Mean nearest-neighbour distance, density, minimum direct gap and lattice parameter c of crystals with the wurtzite structure

The table below gives the mean nearest-neighbour distance, density, minimum direct gap and lattice parameter c for 7 crystals with the wurtzite structure. All numbers come from PBE+D3(BJ) calculations run in ABINIT 10.8.3.

```
crystal  mean nearest-neighbour distance (Å)  density (g/cm³)  minimum direct gap (eV)  c (Å)
BP                                    1.9458             3.04                    2.749   5.26
ZnTe                                  2.6360             5.67                    1.323   7.08
BeO                                   1.6418             3.04                    7.719   4.37
BeSe                                  2.2107             4.38                    4.090   5.94
ZnO                                   1.9827             5.62                    0.768   5.25
BeS                                   2.0838             2.44                    5.153   5.60
BeTe                                  2.4154             5.21                    2.862   6.50
```

Most crystals with a larger lattice parameter c also show a larger mean nearest-neighbour distance. This does not have to hold for every pair. Comparing BP and ZnO shows an exception. The lattice parameter c is larger for BP (5.26 Å) than for ZnO (5.25 Å). The mean nearest-neighbour distance, however, is smaller for BP (1.9458 Å) than for ZnO (1.9827 Å). The table spans values of the lattice parameter c from 4.37 Å to 7.08 Å. The top value is found for ZnTe. The bottom value is found for BeO. In the series BeO 4.37 Å, BeS 5.60 Å, BeSe 5.94 Å, BeTe 6.50 Å, one element is replaced by the next one down its group. Each step increases the lattice parameter c.